Table of mean nearest-neighbour distance and density for crystals that contain silicon

The table lists 17 crystals that contain silicon together with their mean nearest-neighbour distance and density, calculated with optB88-vdW in SIESTA. Unlike the other columns, the mean atomic mass is obtained from the formula and not from calculation.

| crystal | mean atomic mass (u) | mean nearest-neighbour distance (Å) | density (g/cm³) |
|---|---|---|---|
| Pt7Si4 (Imm2) | 134 | 2.460 | 14.552 |
| HfTaSiGe (P2_1/m) | 115 | 2.597 | 11.152 |
| TaSi2 (I4/mmm) | 79 | 2.715 | 8.710 |
| Si3Sn4C (P3m1) | 71 | 2.476 | 4.564 |
| Ti2TaSi4Ge2 (P2) | 59 | 2.608 | 6.458 |
| SiPbCl6 (P312) | 56 | 2.358 | 3.237 |
| Si3Sn (P2_1/m) | 51 | 2.460 | 3.482 |
| NiPdRuSi6 (Imm2) | 48 | 2.406 | 5.245 |
| Ti6Nb2Si7Ge (Pmmm) | 46 | 2.607 | 4.973 |
| HfTi3Si8 (Amm2) | 46 | 2.532 | 4.957 |
| SiSnC2 (R3m) | 43 | 1.979 | 5.175 |
| ZrHfSiGeO8 (I-4m2) | 42 | 1.782 | 5.969 |
| Si2Ge3C3 (R3m) | 39 | 2.053 | 4.461 |
| ZrSiO4 (F-43m) | 31 | 1.696 | 2.122 |
| SiGeO4 (P-3m1) | 27 | 1.673 | 2.322 |
| Si3GeC4 (P3m1) | 26 | 1.917 | 3.823 |
| SiO2 (rutile) | 20 | 1.787 | 4.107 |

The largest mean nearest-neighbour distance in the table belongs to TaSi2, with 2.715 Å, and the smallest to SiGeO4, with 1.673 Å. A larger mean nearest-neighbour distance goes, as a rule, with a higher mean atomic mass. Of Ti6Nb2Si7Ge and Pt7Si4, it is Ti6Nb2Si7Ge that has the larger mean nearest-neighbour distance (2.607 Å, against 2.460 Å for Pt7Si4). Its mean atomic mass, however, is lower: 46 u against 134 u. A similar mean nearest-neighbour distance does not imply a similar mean atomic mass. For HfTaSiGe and Ti2TaSi4Ge2 the mean nearest-neighbour distance is 2.597 Å and 2.608 Å, while the mean atomic mass is 115 u and 59 u.